The band gap and effective electron mass given here for 6 crystals that contain oxygen are results of vdW-DF3-opt2 calculations carried out with Quantum ESPRESSO 7.5. All structures had been relaxed with r2SCAN before the values were calculated. The mean atomic mass column follows directly from the formula, not from the calculations.

| crystal | structure | band gap (eV) | mean atomic mass (u) | electron mass (mₑ) |
|---|---|---|---|---|
| MgCdO2 | R3m | 0.756 | 42.18 | 0.2 |
| Sr2Ca2BiSbO | I4mm | 0.833 | 86.02 | 0.2 |
| InGaZnO4 | R3m | 1.180 | 44.85 | 0.2 |
| Na3SbO4 | P-43n | 2.367 | 31.84 | 0.4 |
| Li3SbO4 | P-43n | 2.474 | 25.82 | 0.5 |
| K3SbO4 | P-43n | 2.658 | 37.88 | 0.5 |

Crystals with a larger band gap tend to have a larger effective electron mass as well. A band gap of 2.658 eV is calculated for K3SbO4, the largest value in the table. The smallest, 0.756 eV, belongs to MgCdO2. For Li3SbO4 2.474 eV, Na3SbO4 2.367 eV, K3SbO4 2.658 eV, differing only in one element taken down a group, no consistent direction of the band gap is found.